### Point defects in crystals that contain palladium: density of states near the Fermi level and distance to the site's neighbours

We ran r2SCAN calculations in VASP on 7 point defects in crystals that contain palladium, and the table shows the resulting density of states near the Fermi level and distance to the site's neighbours.

```
crystal     crystal structure                      defect  DOS within 0.4 eV of the Fermi level (states/eV per atom)  mean distance to neighbours (Å)
Pd                        fcc                    6.25% Ta                                                      1.177                           2.7428
Pd2As                   P-62m                    11.1% Ge                                                      0.475                           2.6155
HgPd                   P4/mmm  Ga-doped, cell of 32 atoms                                                      0.317                           2.8459
PdPt3Si2                 C222                      25% As                                                      0.285                           2.5468
PdPt2IrSi4                 Pm                      25% Ge                                                      0.230                           2.6319
NaPd3O4                 Pm-3n  Hf-doped, cell of 32 atoms                                                      0.201                           2.2457
PdAs2                    Pa-3  Pt-doped, cell of 24 atoms                                                      0.192                           2.5133
```

On the whole, the density of states near the Fermi level follows the distance to the site's neighbours: where the distance to the site's neighbours is larger, the density of states near the Fermi level tends to be higher too. Ga-doped HgPd and Pd with 6.25% Ta break the pattern: Ga-doped HgPd has the larger distance to the site's neighbours of the two (2.8459 Å versus 2.7428 Å), and still its density of states near the Fermi level (0.317 states/eV per atom) is lower than that of Pd with 6.25% Ta (1.177 states/eV per atom).